Using VASP 6.6.1 at the r2SCAN level, we have calculated the formation energy and volume per atom of 10 crystals of space group Pm, and the table below sets them side by side.

```
crystal       formation energy (eV/atom)  volume per atom (Å³)
Ge12SnC3                          0.4547                 19.05
GaGeSnSb3Te8                     -0.0514                 31.12
Nb2PtIrMo4                       -0.2408                 16.02
TaNbW2Se8                        -0.4709                 21.07
ZrNi2PtSi4                       -0.5227                 14.55
ZrTi2NiSi4                       -0.5573                 15.54
Zr3Ta5Si8                        -0.6200                 15.98
ZrHfTi2Si3Ge                     -0.7960                 16.38
ZnCdBi4O12                       -0.9353                 13.79
Si2GeN4                          -0.9408                 11.01
```

The table suggests that the formation energy generally follows the volume per atom: crystals whose volume per atom is larger mostly have a formation energy that is higher too. ZrHfTi2Si3Ge is one case that doesn't fit. Its volume per atom of 16.38 Å³ is larger than the 14.55 Å³ of ZrNi2PtSi4. Its formation energy of -0.7960 eV/atom is lower than the -0.5227 eV/atom of ZrNi2PtSi4.

The 5 crystals that contain silicon have a mean volume per atom of 14.69 Å³, while the remaining ones average 20.21 Å³. The volume per atom is largest for GaGeSnSb3Te8, where it reaches 31.12 Å³, and smallest for Si2GeN4, where it comes to 11.01 Å³.